For 9 films that contain oxygen, ionisation energy, band gap and surface energy were calculated with optB88-vdW in CP2K 2026.2, and the table gives the results.

| crystal | crystal structure | film | ionisation energy (eV) | band gap (eV) | surface energy (J/m²) |
|---|---|---|---|---|---|
| GeO2(0001) | P3_221 | 5.7 Å | 8.423 | 2.007 | 1.8 |
| HfSnO4(100) | Cmmm | 13.5 Å | 7.782 | 1.270 | 1.1 |
| TiO2(100) | I4_1/amd | 7.6 Å | 7.503 | 2.302 | 0.8 |
| HfO2(001) | P2_1/c | 10.3 Å | 7.343 | 3.724 | 1.9 |
| LiNbO3(0001) | R-3 | 18.9 Å | 6.982 | 3.843 | 0.5 |
| Ta2O5(110) | Cmmm | 7.4 Å | 6.926 | 2.812 | 0.9 |
| ZrO2(100) | P4_2/nmc | 3.6 Å | 6.610 | 3.503 | 1.2 |
| CdO(110) | zinc blende | 5.5 Å | 5.795 | 0.773 | 1.0 |
| Li2O(010) | Pnma | 9.3 Å | 3.907 | 2.359 | 1.0 |

Knowing the band gap of a crystal here says little about its ionisation energy.